Calculated electronic permittivity and mean nearest-neighbour distance of crystals that contain magnesium

The table below gives the electronic permittivity and mean nearest-neighbour distance of 8 crystals that contain magnesium. All values were calculated with PBEsol in VASP 6.6.1.

\begin{tabular}{lrr}
\hline
crystal & electronic relative permittivity & mean nearest-neighbour distance (Å) \\
\hline
Mg5ZnS6 (P31m) & 4.38 & 2.394 \\
Mg4ZnO5 (Immm) & 3.53 & 2.103 \\
Mg2TeSe (Cm) & 5.25 & 2.632 \\
NaMgF3 (cubic perovskite) & 1.93 & 2.111 \\
MgVAsO6 (Cm) & 3.76 & 1.740 \\
Mg2ZnC3N6 (C2/m) & 3.86 & 1.469 \\
MgZn3Cd2S6 (P31m) & 5.74 & 2.366 \\
Mg2AlCuTe4 (I-42m) & 7.54 & 2.640 \\
\hline
\end{tabular}

As a rule, the electronic permittivity is higher where the mean nearest-neighbour distance is larger, though the rule is not strict. One exception is NaMgF3. Its mean nearest-neighbour distance is larger than that of Mg2ZnC3N6 (2.111 Å against 1.469 Å), and still its electronic permittivity, at 1.93, is lower than that of Mg2ZnC3N6, at 3.86. Mg2TeSe and Mg2AlCuTe4 have nearly the same mean nearest-neighbour distance (2.632 Å and 2.640 Å) but clearly different electronic permittivity (5.25 and 7.54). The mean nearest-neighbour distance ranges from 1.469 Å for Mg2ZnC3N6 to 2.640 Å for Mg2AlCuTe4.

Calculations of this kind do not show whether all of these crystals can be made, and some of them exist only on paper.